Using PBE+D3 as implemented in SIESTA 5.4.2, we computed the ionisation energy, electron affinity and band gap of 13 films that contain gallium. The table below summarizes these values. All structures had previously been relaxed with PBEsol, a different method from the one used for the properties.

| crystal | crystal structure | film | ionisation energy (eV) | electron affinity (eV) | band gap (eV) |
|---|---|---|---|---|---|
| GaIn2As2P(010) | Imm2 | 6.2 Å | 4.7 | 4.58 | 0.163 |
| AlGa2P3(100) | I-4m2 | 5.8 Å | 5.4 | 4.99 | 0.406 |
| Ga4InN5(10-10) | – | 14 Å, In at the surface | 4.6 | 3.94 | 0.635 |
| AlGa4Sb5(11-20) | R3m | 8.7 Å | 4.4 | 3.77 | 0.667 |
| Al2GaInSb4(010) | Cm | 8.8 Å | 4.6 | 3.82 | 0.747 |
| AlGaInSb3(11-20) | P3m1 | 8.9 Å | 4.5 | 3.75 | 0.780 |
| GaAlAs2(11-20) | P3m1 | 6.0 Å | 5.3 | 4.42 | 0.880 |
| Al3Ga2As3P2(100) | Imm2 | 7.9 Å | 5.1 | 4.06 | 1.089 |
| GaP(10-10) | wurtzite | 6.6 Å | 5.2 | 3.65 | 1.504 |
| AlGaInN3(001) | P2_1 | 9.8 Å | 6.0 | 4.29 | 1.738 |
| GaN(10-10) | – | 14 Å, Ga at the surface | 5.6 | 3.85 | 1.758 |
| Ga4BN5(10-10) | – | 14 Å, B at the surface | 5.9 | 3.92 | 1.972 |
| Ga2O3(100) | C2/m | 6.0 Å | 7.0 | 4.78 | 2.225 |

The values of the ionisation energy span from 4.4 eV, found for AlGa4Sb5(11-20), to 7.0 eV, found for Ga2O3(100). The band gap and the ionisation energy largely move together, so a larger band gap mostly comes with a higher ionisation energy. An exception is AlGaInSb3(11-20): its band gap is larger than that of AlGa2P3(100) (0.780 eV against 0.406 eV), yet its ionisation energy is lower (4.5 eV against 5.4 eV). Averaged over the 3 crystals that contain antimony, the ionisation energy is 4.5 eV, compared with 5.5 eV for the remaining ones.